I ran mBJ calculations in VASP for 10 crystals of four elements, and the table collects their minimum direct gaps. The crystal structures were relaxed with PBEsol before these calculations. The mean atomic mass column comes from the chemical formula alone.

| crystal | mean atomic mass (u) | minimum direct gap (eV) |
|---|---|---|
| LiGeNO (Pca2_1) | 27 | 5.0 |
| Sr2ZrSnO6 (P4mm) | 48 | 4.6 |
| Si2GeSnO8 (Imm2) | 31 | 4.3 |
| HfAl2SnO6 (R3) | 45 | 3.7 |
| ZrTiPb2O6 (Imm2) | 65 | 3.4 |
| Sr3HfTiO7 (I4mm) | 50 | 3.2 |
| K3Na3Cu6As4 (Cm) | 54 | 1.3 |
| AlGaIn3As5 (Cm) | 82 | 1.1 |
| MgCu2SnSe4 (I-42m) | 73 | 0.5 |
| Ga3SbAsP (P3m1) | 73 | 0.5 |

I see a general tendency for a larger minimum direct gap to go with a lower mean atomic mass. One exception is AlGaIn3As5: its minimum direct gap is larger than that of MgCu2SnSe4 (1.1 eV against 0.5 eV), yet its mean atomic mass is higher (82 u against 73 u). Of the entries, 6 contain oxygen. Their mean minimum direct gap is 4.0 eV, while the other crystals come to 0.9 eV.